**Calculated density of states near the Fermi level and change in volume per atom for point defects in crystals that contain phosphorus**

The table lists density of states near the Fermi level and change in volume per atom for 6 point defects in crystals that contain phosphorus. All values were calculated with PBE+D3(BJ) in GPAW.

```json
[
  {"crystal": "VInP2Br2", "crystal structure": "P-6m2", "defect": "25% Si", "DOS within 0.4 eV of the Fermi level (states/eV per atom)": 0.60, "change in volume (%)": -0.052},
  {"crystal": "As4P", "crystal structure": "Cm", "defect": "Ge-doped, cell of 30 atoms", "DOS within 0.4 eV of the Fermi level (states/eV per atom)": 0.16, "change in volume (%)": -0.361},
  {"crystal": "VInP2I2", "crystal structure": "P-6m2", "defect": "Se-doped, cell of 24 atoms", "DOS within 0.4 eV of the Fermi level (states/eV per atom)": 0.53, "change in volume (%)": -1.144},
  {"crystal": "VPBr", "crystal structure": "P6_3mc", "defect": "Se-doped, cell of 24 atoms", "DOS within 0.4 eV of the Fermi level (states/eV per atom)": 0.63, "change in volume (%)": -1.145},
  {"crystal": "MoPI", "crystal structure": "P6_3mc", "defect": "25% Se", "DOS within 0.4 eV of the Fermi level (states/eV per atom)": 0.36, "change in volume (%)": -2.498},
  {"crystal": "Hf2P3I3", "crystal structure": "Pm", "defect": "16.7% Se", "DOS within 0.4 eV of the Fermi level (states/eV per atom)": 0.23, "change in volume (%)": -3.551}
]
```

0.63 states/eV per atom for Se-doped VPBr is the highest density of states near the Fermi level listed. The lowest is 0.16 states/eV per atom, for Ge-doped As4P. Sorting by density of states near the Fermi level does not bring out any clear order in change in volume per atom. Split the table into the 3 crystals that contain vanadium and the rest. The mean density of states near the Fermi level is 0.59 states/eV per atom in the first group and 0.25 states/eV per atom in the second.